Crystals that contain tantalum: band gaps

The numbers below are calculated, not measured: band gaps for 9 crystals that contain tantalum, obtained with HSE06 in VASP 6.6.1. Before these calculations, the structures had been relaxed with a different method, PBE. Only the mean atomic mass is not a result of the calculations, since it is just the formula weight divided by the number of atoms.

```
crystal    structure  mean atomic mass (u)  band gap (eV)
TaNbSe8         P422                  90.6            0.0
TaNb2VSe8       Cmmm                  87.5            0.0
Ba2TaRuO6     P4/mmm                  65.3            0.0
La2YTaO7        Cmmm                  60.0            4.6
TaInO4          Cmmm                  60.0            4.0
LuScTa2O8       Imm2                  59.2            4.7
Sr2ScTaO6       Pmm2                  49.7            2.8
ScZr2TaO8        I-4                  44.7            5.2
Na3TaH6O7         R3                  21.6            5.9
```

Looking down the columns, crystals with a larger band gap usually show a lower mean atomic mass. For La2YTaO7 and Sr2ScTaO6, the band gap is 4.6 eV and 2.8 eV, and the mean atomic mass is 60.0 u and 49.7 u. Here the crystal with the larger band gap has the higher mean atomic mass, against the tendency.

Keep in mind that calculations like these do not tell you whether all of these crystals can be made. Some of them exist only on paper.